Maximum atomic spin moment, maximum gap near the Fermi level and maximum shift of a host atom for a set of point defects in crystals that contain tin

We calculated the maximum atomic spin moment, maximum gap near the Fermi level and maximum shift of a host atom of 6 point defects in crystals that contain tin with r2SCAN, using the unnamed code. The results are collected in the table.

<table>
<tr><th>crystal</th><th>crystal structure</th><th>defect</th><th>max. spin moment of an atom (μB)</th><th>max. gap near the Fermi level (eV)</th><th>max. shift of a host atom (Å)</th></tr>
<tr><td>Ge2SnN4</td><td>P2_1/m</td><td>Sn vacancy, cell of 27 atoms</td><td>0.649</td><td>0.5</td><td>0.4</td></tr>
<tr><td>Si4SnC5</td><td>I-4m2</td><td>C vacancy (site 1 of 3), cell of 49 atoms</td><td>0.072</td><td>1.1</td><td>0.1</td></tr>
<tr><td>MgZnSn2O6</td><td>R3</td><td>Zn-on-Sn antisite (site 2 of 2), cell of 40 atoms</td><td>0.228</td><td>2.3</td><td>0.1</td></tr>
<tr><td>ZnCdSn2O6</td><td>R3</td><td>Cd vacancy, cell of 39 atoms</td><td>0.372</td><td>1.9</td><td>0.2</td></tr>
<tr><td>Cd2GeSnO6</td><td>R3</td><td>Cd vacancy (site 2 of 2), cell of 39 atoms</td><td>0.256</td><td>1.6</td><td>0.1</td></tr>
<tr><td>CdSnO3</td><td>R32</td><td>Sn vacancy, cell of 29 atoms</td><td>0.520</td><td>0.7</td><td>0.3</td></tr>
</table>

On the whole, a larger maximum shift of a host atom goes together with a larger maximum atomic spin moment in this table.